# Distance to the site's neighbours and change in volume per atom of sulfur-doped crystals that contain nitrogen

The table covers 10 sulfur-doped crystals that contain nitrogen. Its columns give the distance to the site's neighbours and change in volume per atom, as calculated with MACE-MPA-0 in MACE 0.3.16.

| crystal | crystal structure | defect | mean distance to neighbours (Å) | change in volume (%) |
|---|---|---|---|---|
| Sr2BBrN2 | R-3m | S-doped, cell of 24 atoms | 3.1359 | -2.4 |
| Y3Sc2AlN6 | P2/m | S-doped, cell of 24 atoms | 2.5261 | 3.5 |
| Sc2InN3 | Immm | S-doped, +2.4% biaxial strain in the (001) plane, cell of 30 atoms | 2.4908 | 2.1 |
| Zr2CN | P4/mmm | S-doped, cell of 32 atoms | 2.4837 | 2.4 |
| Sc5In2N7 | C2/m | S-doped, cell of 28 atoms | 2.4538 | 3.5 |
| Zr4HfTiN6 | Cm | S-doped, cell of 36 atoms | 2.4476 | 2.7 |
| Hf3CN2 | P-3m1 | S-doped, cell of 24 atoms | 2.4352 | 3.3 |
| Hf2TiN3 | P2_1/m | S-doped, cell of 24 atoms | 2.4142 | 3.4 |
| Si5GeN8 | I-4 | S-doped, cell of 28 atoms | 2.1372 | 4.6 |
| Si3Sn3N8 | P-6 | S-doped, cell of 28 atoms | 2.1302 | 5.5 |

Of the crystals in the table, S-doped Si3Sn3N8 has the largest change in volume per atom, at 5.5 %. S-doped Sr2BBrN2 has the smallest, at -2.4 %. Most crystals with a larger change in volume per atom show a smaller distance to the site's neighbours. The tendency does not hold for S-doped Y3Sc2AlN6 and S-doped Zr4HfTiN6. The change in volume per atom of S-doped Y3Sc2AlN6 is larger: 3.5 % against 2.7 %. But its distance to the site's neighbours is larger: 2.5261 Å against 2.4476 Å.